This table holds calculated mean nearest-neighbour distance, density and density of states near the Fermi level for 16 crystals that contain silicon. The method was PBEsol, and the program VASP.

| crystal | mean nearest-neighbour distance (Å) | density (g/cm³) | DOS within 0.2 eV of the Fermi level (states/eV per atom) |
|---|---|---|---|
| SiGe4Sn3 (P-43m) | 2.517 | 5.3 | 0.0 |
| CaAg2SiO4 (I-42m) | 1.906 | 5.5 | 0.0 |
| Pt2Ir2Si3Ge (Pm) | 2.415 | 13.1 | 0.1 |
| Si3Ge2C (P3m1) | 2.146 | 3.9 | 0.1 |
| W3Si4Ge2 (I4/mmm) | 2.605 | 10.7 | 0.1 |
| SrZnSi (P6_3/mmc) | 2.737 | 4.3 | 0.2 |
| MgSi2 (R-3m) | 2.533 | 2.3 | 0.3 |
| TaWSi2Ge2 (C2) | 2.565 | 10.6 | 0.4 |
| ZrHfSiGe (Pmmm) | 2.725 | 8.6 | 0.4 |
| Ti2Ta2Si3Ge (Pm) | 2.651 | 8.3 | 0.4 |
| Ni2AuSi (Heusler) | 2.525 | 11.5 | 0.5 |
| LaPt2Si2 (P4/nmm) | 2.605 | 10.9 | 0.5 |
| CoPdSiGe (P4mm) | 2.410 | 8.4 | 0.5 |
| NiPdSi (half-Heusler) | 2.393 | 7.6 | 0.6 |
| TiMoSi (half-Heusler) | 2.558 | 5.5 | 0.8 |
| CeCoSi (P4/nmm) | 2.519 | 7.2 | 1.6 |

A plot of the mean nearest-neighbour distance against the density for these crystals would show no clear trend.